The following table summarizes the density of states near the Fermi level and formation energy of 10 crystals that contain platinum, as calculated with Quantum ESPRESSO 7.5 at the PBEsol level. The mean atomic mass was obtained from the formula and not from the calculations.

| crystal | structure | mean atomic mass (u) | DOS within 0.2 eV of the Fermi level (states/eV per atom) | formation energy (eV/atom) |
|---|---|---|---|---|
| Fe3Ni4Pt | P4/mmm | 74.67 | 0.706 | -0.10 |
| Co3Ni3Pt | R3m | 78.28 | 1.233 | 0.05 |
| Pd3PtSi3Ge | Pm | 83.90 | 0.276 | -0.62 |
| Al6Pt3Rh | P3m1 | 85.00 | 0.262 | -0.95 |
| VPtSi | P6_3/mmc | 91.37 | 0.933 | -0.61 |
| CoPtSi | Pm | 94.03 | 0.760 | -0.51 |
| TiCoPtRu | Pmmm | 100.74 | 0.957 | -0.49 |
| SrPt6B2 | P6/mmm | 142.19 | 0.273 | -0.53 |
| CaZrPt4 | F-43m | 151.94 | 0.555 | -0.81 |
| ScTaPt2 | Amm2 | 154.02 | 0.629 | -0.87 |

A tendency for the formation energy to be higher in crystals whose density of states near the Fermi level is higher can be seen in the table. A deviation is observed for ScTaPt2 compared with SrPt6B2. Its density of states near the Fermi level is higher (0.629 states/eV per atom against 0.273 states/eV per atom), but its formation energy (-0.87 eV/atom) is lower than that of SrPt6B2 (-0.53 eV/atom). A further exception is found for VPtSi and Fe3Ni4Pt. Although the density of states near the Fermi level of VPtSi is higher (0.933 states/eV per atom against 0.706 states/eV per atom), its formation energy is lower (-0.61 eV/atom against -0.10 eV/atom).